Calculated minimum direct gap, electron affinity and ionisation energy of sheets that contain chlorine

Calculations with PBEsol in GPAW 26.7.0 with local orbitals gave the minimum direct gap, electron affinity and ionisation energy of 6 sheets that contain chlorine, which are listed here.

```
crystal	minimum direct gap (eV)	electron affinity (eV)	ionisation energy (eV)
ZnSnCl6	3.067	4.62	7.7
ZnSiCl6	3.841	3.44	7.3
LiNbCl6	2.085	5.17	7.3
ZnPbCl6	1.738	5.98	7.7
ZnGeCl6	2.596	4.85	7.4
RbNbCl6	2.050	5.48	7.5
```

Without exception, ranking the crystals by the electron affinity gives the reverse of the sequence by the minimum direct gap. The minimum direct gap ranges from 1.738 eV for ZnPbCl6 to 3.841 eV for ZnSiCl6.